# Computed band gaps of crystals of three elements

For 13 crystals of three elements, band gaps were calculated with r2SCAN+rVV10 in the unnamed code and are tabulated below. Before these calculations, each structure was relaxed with PBE+D3(BJ). Mean atomic masses are taken from the formulas rather than computed.

```
crystal           mean atomic mass (u)  band gap (eV)
Cu2TeSe (Pmm2)                    83.4          0.000
LiV2O5 (Pmmn)                     23.6          0.359
In8Se5S3 (Pm)                     88.1          0.905
Bi2SeO5 (Aem2)                    72.1          3.203
NaAlTe2 (Amm2)                    76.3          0.000
Zr3HfSe8 (P-3m1)                  90.3          0.343
AlBN2 (Amm2)                      16.5          2.700
HfPt2S6 (C2/m)                    84.6          0.950
Ga2TeSe (P-3m1)                   86.5          0.727
LiTa2O5 (Pmmn)                    56.1          0.000
AlBiO3 (R-3)                      56.8          3.231
RuBiO3 (R-3)                      71.6          0.289
Bi4Te3Se3 (Pm)                   145.6          0.865
```

Crystals that contain bismuth (4 in total) average 1.897 eV in band gap, the others 0.665 eV. Sorting by band gap reveals no consistent pattern in the mean atomic mass.